This table gives calculated electron mean free path at 300 K and lattice parameter a for 9 crystals of space group Pmmm. The method is PBEsol, and the program is the unnamed code.

```
crystal     electron mean free path at 300 K (nm)  a (Å)
Cu3Pt                                          31   2.68
Al4CoNi2Ir                                     14   2.90
TiTaAl2                                         6   2.81
ZrTa3C4                                         5   3.17
PtRu3                                           5   2.68
Al5Ag                                          14   2.84
HfTi3N4                                         4   3.04
Al4CoNi2Cu                                     11   2.85
TiTaCu2                                         4   2.74
```

The electron mean free path at 300 K does not follow the lattice parameter a in any clear way within this set. Averaged over the 3 crystals that contain titanium, the electron mean free path at 300 K is 5 nm. For the remaining crystals it is 13 nm.